Crystals of space group P4/nmm: effective hole mass and minimum direct gap

Calculated with GLLB-SC in GPAW 26.7.0: effective hole mass and minimum direct gap of 7 crystals of space group P4/nmm. Geometries were taken from PBEsol relaxations done before these calculations.

\begin{tabular}{lrr}
\hline
crystal & hole mass (mₑ) & minimum direct gap (eV) \\
\hline
SrCdSbF & 0.4 & 1.1 \\
PbClF & 0.9 & 5.9 \\
BaCuSF & 1.0 & 3.1 \\
PbIF & 1.1 & 3.5 \\
BaBrF & 1.2 & 8.3 \\
RbLiS & 1.3 & 6.1 \\
SrCdF4 & 2.1 & 7.4 \\
\hline
\end{tabular}

As a rule, where the minimum direct gap is larger, the effective hole mass is larger too. The tendency does not always hold. For PbClF, the minimum direct gap is larger than for BaCuSF (5.9 eV against 3.1 eV), and still its effective hole mass is smaller (0.9 mₑ against 1.0 mₑ). The effective hole mass ranges from 0.4 mₑ for SrCdSbF to 2.1 mₑ for SrCdF4.